This table gives maximum atomic spin moment and gap between filled and empty levels for 15 point defects in crystals that contain sulfur. They were computed in GPAW 26.7.0 at the PBE level. Before these calculations, all structures had been relaxed with PBEsol.

| crystal | crystal structure | defect | max. spin moment of an atom (μB) | gap between filled and empty levels (eV) |
|---|---|---|---|---|
| GeSeS | Cc | 8.33% Sb | 0.3 | 0.338 |
| BaFe2S4 | P6_322 | Co-doped, cell of 28 atoms | 2.7 | 0.000 |
| SnS2 | Fd-3m | P-doped, cell of 24 atoms | 0.2 | 0.016 |
| FeCu2SnS4 | Fmm2 | Ag-doped, cell of 32 atoms | 2.9 | 0.000 |
| GaS | – | Pb-doped, sheet, cell of 36 atoms | 0.1 | 0.062 |
| LiAlS2 | R3m | Pb-doped, cell of 28 atoms | 0.2 | 0.066 |
| NbCu3S4 | P-43m | Nb-on-Cu antisite, cell of 32 atoms | 0.7 | 0.063 |
| K3Na3B2S6 | P-1 | Sb-doped, cell of 28 atoms | 0.3 | 0.542 |
| CrCuS2 | R3m | Zn-doped, cell of 28 atoms | 2.6 | 0.000 |
| KCrAs2S7 | C2 | Te-doped, cell of 33 atoms | 2.5 | 0.459 |
| BaB2S4 | Cc | B vacancy (3-fold site), cell of 27 atoms | 0.3 | 0.413 |
| W2MoS6 | – | Mo-on-S antisite (next to 2 Mo and 1 W), sheet, cell of 27 atoms | 1.6 | 0.315 |
| Mn2SiS4 | Pnma | Au-doped, cell of 28 atoms | 4.2 | 0.000 |
| Zr3HfS8 | P1 | F interstitial, cell of 25 atoms | 0.2 | 0.157 |
| Cd2SeS | P-4m2 | 25% Mn | 4.1 | 0.419 |

Of the crystals, 3 contain copper. Their mean gap between filled and empty levels is 0.021 eV, compared with 0.232 eV for the remainder. Here the gap between filled and empty levels shows no consistent relation to the maximum atomic spin moment.